Crystals that contain tantalum: density and mean nearest-neighbour distance

The table lists the density and mean nearest-neighbour distance of 12 crystals that contain tantalum, calculated with PET-MAD-S 1.6 in UPET. Mean atomic masses come straight from the formula, not from the calculations. Keep in mind that some of these crystals exist only on paper. Whether each of them can be made is not something these calculations tell us.

```
crystal,structure,mean atomic mass (u),density (g/cm³),mean nearest-neighbour distance (Å)
TaRu2,cubic Laves,128,13.870,2.6767
ZrTaSi2Ge2,P2,79,8.097,2.6332
ZrTa3Si4,Pmm2,93,9.411,2.6146
HfTiTaVSi8,Cm,57,6.555,2.4786
TaCrWC,P-3m1,107,13.610,2.2756
TaPb2SbO6,Fm-3m,81,9.176,2.2024
Sr2TaAlO6,Fm-3m,48,6.740,2.0881
LiTaO3,P4/mbm,47,6.918,2.0511
Ta2CN,P3m1,97,11.894,2.0347
LiTaO3,R-3c,47,7.404,1.9637
TaNbVWO8,Imm2,53,7.981,1.9603
TaSi7C8,R3m,30,4.549,1.8982
```

A higher density mostly goes with a higher mean atomic mass in this table. LiTaO3 (R-3c) goes against this tendency. Its density is higher than that of HfTiTaVSi8 (7.404 g/cm³ against 6.555 g/cm³), yet its mean atomic mass, 47 u, is lower than the 57 u of HfTiTaVSi8. Although the atoms of HfTiTaVSi8 are heavier, HfTiTaVSi8 is less dense than LiTaO3 (R-3c) because they take up more room, 14.418 Å³ per atom against 10.581 Å³. Density is mean atomic mass divided by volume per atom, so the extra volume outweighs the extra mass. At the top of the range of density is TaRu2 with 13.870 g/cm³. At the bottom is TaSi7C8 with 4.549 g/cm³. Grouping the crystals helps here: the 4 that contain silicon have a mean density of 7.153 g/cm³, the rest a mean of 9.699 g/cm³.